Calculated work function and density of states near the Fermi level of films with (11-20) faces that contain carbon

The table below lists the work function and density of states near the Fermi level of 17 films with (11-20) faces that contain carbon. All values were calculated with PBEsol in Quantum ESPRESSO 7.5.

```
crystal             crystal structure                    film  work function (eV)  DOS within 0.2 eV of the Fermi level (states/eV per atom)
Si5Ge4C(11-20)                    R3m                   7.5 Å                4.83                                                       0.26
TiVCN(11-20)                      R3m                   5.9 Å                3.97                                                       0.59
ScBC(11-20)                  P6_3/mmc                   4.4 Å                3.42                                                       0.48
Nb2CN(11-20)                    P-3m1                  10.5 Å                4.11                                                       0.56
Si7C(11-20)                       R3m                   7.3 Å                4.98                                                       0.24
HfNbCN(11-20)                    P3m1                   9.3 Å                3.87                                                       0.54
Ta2Nb3WC3(11-20)                    –   9 Å, W at the surface                3.81                                                       0.74
VGaC2(11-20)                     P3m1                   5.1 Å                4.41                                                       0.32
ZrHfCN(11-20)                    P3m1                   4.8 Å                3.48                                                       0.60
Si3C(11-20)                      P3m1                   5.1 Å                5.19                                                       0.47
TaNbC2(11-20)                   P-6m2                   9.1 Å                3.99                                                       0.57
TaW2C3(11-20)                   P-6m2                   5.9 Å                4.48                                                       0.58
Ta6Nb4C5(11-20)                     –  8 Å, Nb at the surface                3.46                                                       0.61
NbSi3C4(11-20)                   P3m1                   4.7 Å                4.63                                                       0.24
Hf2Ti3W5C10(11-20)                  –  8 Å, Hf at the surface                4.10                                                       0.48
TiNbC2(11-20)                    R-3m                   6.2 Å                3.98                                                       0.56
Ge3C(11-20)                      P3m1                   5.4 Å                4.73                                                       0.27
```

A similar work function did not imply a similar density of states near the Fermi level: VGaC2(11-20) and TaW2C3(11-20), with 4.41 eV and 4.48 eV, had a density of states near the Fermi level of 0.32 states/eV per atom and 0.58 states/eV per atom respectively. A tendency was apparent for the density of states near the Fermi level to be lower in crystals whose work function was larger. A comparison of TaW2C3(11-20) and ScBC(11-20) gave a contrary result: TaW2C3(11-20) had a larger work function (4.48 eV, against 3.42 eV for ScBC(11-20)), but its density of states near the Fermi level was higher (0.58 states/eV per atom, against 0.48 states/eV per atom). Among the crystals in the table, 4 contain silicon. Their mean density of states near the Fermi level was 0.30 states/eV per atom, while that of the others was 0.53 states/eV per atom.